This section reports the distance to the site's neighbours and density of states near the Fermi level of 9 point defects in crystals that contain lead. The values were computed at the r2SCAN level using VASP 6.6.1.

| crystal | crystal structure | defect | mean distance to neighbours (Å) | DOS within 0.4 eV of the Fermi level (states/eV per atom) |
|---|---|---|---|---|
| VPbO3 | P4mm | 8.33% N | 1.6316 | 0.11 |
| Ag5Pb2O6 | P-31m | Sb-doped, cell of 26 atoms | 2.0082 | 0.07 |
| TiNbPb2O6 | Pmm2 | 8.33% N | 2.0458 | 0.14 |
| TaPbS2 | P6_3/mmc | 25% O | 2.2127 | 0.30 |
| GePb3C2 | P3m1 | 12.5% B | 2.3589 | 0.18 |
| Si3Pb | P-4m2 | In-doped, cell of 32 atoms | 2.5641 | 0.18 |
| GePb | zinc blende | 6.25% Bi | 2.7961 | 0.16 |
| Mg2Pb | antifluorite | 25% Al | 2.8591 | 0.24 |
| NbPbO3 | cubic perovskite | Al-doped, cell of 40 atoms | 2.9059 | 0.36 |

- The density of states near the Fermi level ranges from 0.07 states/eV per atom for Sb-doped Ag5Pb2O6 to 0.36 states/eV per atom for Al-doped NbPbO3.
- Where the distance to the site's neighbours is larger, the density of states near the Fermi level is mostly higher too.
- GePb with 6.25% Bi and TaPbS2 with 25% O run against this tendency. GePb with 6.25% Bi has the larger distance to the site's neighbours (2.7961 Å against 2.2127 Å), yet its density of states near the Fermi level is lower (0.16 states/eV per atom against 0.30 states/eV per atom).
- With distances to the site's neighbours of 2.8591 Å and 2.9059 Å, Mg2Pb with 25% Al and Al-doped NbPbO3 are close in distance to the site's neighbours. In density of states near the Fermi level they are far apart, at 0.24 states/eV per atom and 0.36 states/eV per atom.